### Band gap and mean nearest-neighbour distance for sheets that contain antimony

Quantum ESPRESSO 7.5 calculations with PBE give the band gap and mean nearest-neighbour distance listed here for 9 sheets that contain antimony.

```
crystal      band gap (eV)  mean nearest-neighbour distance (Å)
BiSbI5Br              2.33                                2.995
BiSbI2Br4             2.44                                2.906
BiSbBr6               2.55                                2.857
Sb2I3Br2Cl            2.38                                2.854
MnSb2Te2Se2           0.46                                2.843
GeBiSbSe4             0.80                                2.725
TaSbSe4               0.00                                2.635
BiSb3S6               0.91                                2.517
Ga2SbPSe6             0.78                                2.452
```

BiSbBr6 has the largest band gap in the table, 2.55 eV, and TaSbSe4 the smallest, 0.00 eV. Where the mean nearest-neighbour distance is larger, the band gap is usually larger too. The trend fails for MnSb2Te2Se2 against BiSb3S6. Mean nearest-neighbour distance: 2.843 Å and 2.517 Å. Band gap: 0.46 eV and 0.91 eV. So MnSb2Te2Se2 has the larger mean nearest-neighbour distance, yet its band gap is smaller. For Sb2I3Br2Cl and MnSb2Te2Se2 the mean nearest-neighbour distance is close, 2.854 Å and 2.843 Å, while the band gap is clearly apart, 2.38 eV and 0.46 eV. Split by whether they contain bromine, the crystals give mean band gap values of 2.42 eV (4 crystals) and 0.59 eV (the rest).